The table lists 12 sheets that contain sulfur with their band gap, electron affinity and ionisation energy, calculated with PBE in GPAW. The structures used here had first been relaxed with PBE+D3(BJ).

<table>
<tr><th>crystal</th><th>form</th><th>band gap (eV)</th><th>electron affinity (eV)</th><th>ionisation energy (eV)</th></tr>
<tr><td>GaS</td><td>single layer</td><td>2.544</td><td>3.737</td><td>6.3</td></tr>
<tr><td>Sb2S3</td><td>single layer</td><td>1.353</td><td>4.603</td><td>6.0</td></tr>
<tr><td>W2MoS6</td><td>single layer</td><td>1.821</td><td>3.951</td><td>5.8</td></tr>
<tr><td>PtS2</td><td>turned 180°, S over S</td><td>1.354</td><td>4.693</td><td>6.0</td></tr>
<tr><td>HfTiS4</td><td>2 layers</td><td>0.309</td><td>5.702</td><td>6.0</td></tr>
<tr><td>HfSnS4</td><td>2 layers</td><td>0.226</td><td>6.305</td><td>6.5</td></tr>
<tr><td>WS2</td><td>3 layers</td><td>1.137</td><td>4.010</td><td>5.1</td></tr>
<tr><td>HfSn2S6</td><td>2 layers</td><td>0.968</td><td>5.846</td><td>6.8</td></tr>
<tr><td>ZrSeS</td><td>parallel, Se over Se</td><td>0.407</td><td>5.303</td><td>5.7</td></tr>
<tr><td>Ga3InSe2S2</td><td>single layer</td><td>1.984</td><td>3.788</td><td>5.8</td></tr>
<tr><td>ZrHfS4</td><td>single layer</td><td>1.096</td><td>5.273</td><td>6.4</td></tr>
<tr><td>Hf3TiSe7S</td><td>2 layers</td><td>0.306</td><td>5.229</td><td>5.5</td></tr>
</table>

Crystals with a larger electron affinity mostly have a smaller band gap. For HfSn2S6 and Hf3TiSe7S, the electron affinity is 5.846 eV and 5.229 eV, and the band gap is 0.968 eV and 0.306 eV. Here the crystal with the larger electron affinity has the larger band gap, against the tendency. A second case of this kind involves PtS2 and WS2. Here PtS2 has the larger electron affinity (4.693 eV versus 4.010 eV), and still the band gap of PtS2, 1.354 eV, is larger than that of WS2, 1.137 eV. The largest electron affinity belongs to HfSnS4, at 6.305 eV. The smallest belongs to GaS, at 3.737 eV. Averaged over the 5 crystals that contain hafnium, the electron affinity is 5.671 eV. For the remaining crystals the mean is 4.298 eV.